# Computed mean nearest-neighbour distance and formation energy for crystals of space group Cm that contain carbon

For 7 crystals of space group Cm that contain carbon, the mean nearest-neighbour distance and formation energy were calculated with LDA. The calculations were performed with SIESTA, and the results are collected in the table.

| crystal | mean nearest-neighbour distance (Å) | formation energy (eV/atom) |
|---|---|---|
| Si3Ge2PbC2 | 2.097 | 0.34 |
| Si9SnC2 | 2.080 | 0.23 |
| Si3Ge2SnC2 | 2.068 | 0.30 |
| HfSi3Ge2C2 | 2.060 | 0.00 |
| Si4GeSn2C3 | 2.038 | 0.35 |
| Si2SnC2 | 1.922 | 0.52 |
| Si3C5 | 1.596 | 0.71 |

The formation energy ranges from 0.00 eV/atom for HfSi3Ge2C2 to 0.71 eV/atom for Si3C5. In general, a larger mean nearest-neighbour distance is accompanied by a lower formation energy. This trend is not followed by Si3Ge2PbC2 and HfSi3Ge2C2. For Si3Ge2PbC2, the mean nearest-neighbour distance is 2.097 Å and the formation energy is 0.34 eV/atom, while for HfSi3Ge2C2 they are 2.060 Å and 0.00 eV/atom. Thus the mean nearest-neighbour distance of Si3Ge2PbC2 is larger, but its formation energy is higher. The mean formation energy amounts to 0.25 eV/atom for the 4 crystals that contain germanium and to 0.49 eV/atom for all other crystals in the table. For Si3Ge2SnC2 and HfSi3Ge2C2, nearly identical mean nearest-neighbour distances (2.068 Å vs 2.060 Å) are accompanied by distinctly different formation energies (0.30 eV/atom vs 0.00 eV/atom). The calculations do not establish that each of these crystals can be made, and several are known only as hypothetical structures.